This table covers 6 point defects in crystals that contain oxygen. The change in volume per atom, gap between filled and empty levels and distance to the site's neighbours shown for each were computed with B3LYP, and the runs were done in the unnamed code.

```
crystal  crystal structure                      defect  change in volume (%)  gap between filled and empty levels (eV)  mean distance to neighbours (Å)
SrTiO3              I4/mcm  Se-doped, cell of 40 atoms                   7.8                                      3.21                           2.3690
MgGeO3                 R-3  Na-doped, cell of 40 atoms                   1.7                                      0.00                           2.2487
SrSc2O4               Cmcm  Lu-doped, cell of 42 atoms                   1.1                                      4.81                           2.2408
TiO2                  Pnma  In-doped, cell of 24 atoms                   5.5                                      1.75                           2.1481
SnO2                  Pa-3  Ge-doped, cell of 48 atoms                  −1.4                                      2.53                           1.9663
GaInO3            P6_3/mmc                    12.5% Al                  −0.8                                      3.48                           1.8906
```

As a rule, the distance to the site's neighbours is larger where the change in volume per atom is larger, with some exceptions. The trend does not hold for In-doped TiO2 and Na-doped MgGeO3. With 5.5 % against 1.7 %, In-doped TiO2 has the larger change in volume per atom, and still its distance to the site's neighbours, at 2.1481 Å, is smaller than that of Na-doped MgGeO3, at 2.2487 Å. In this table, Se-doped SrTiO3 has the largest change in volume per atom, at 7.8 %, and Ge-doped SnO2 the smallest, at −1.4 %.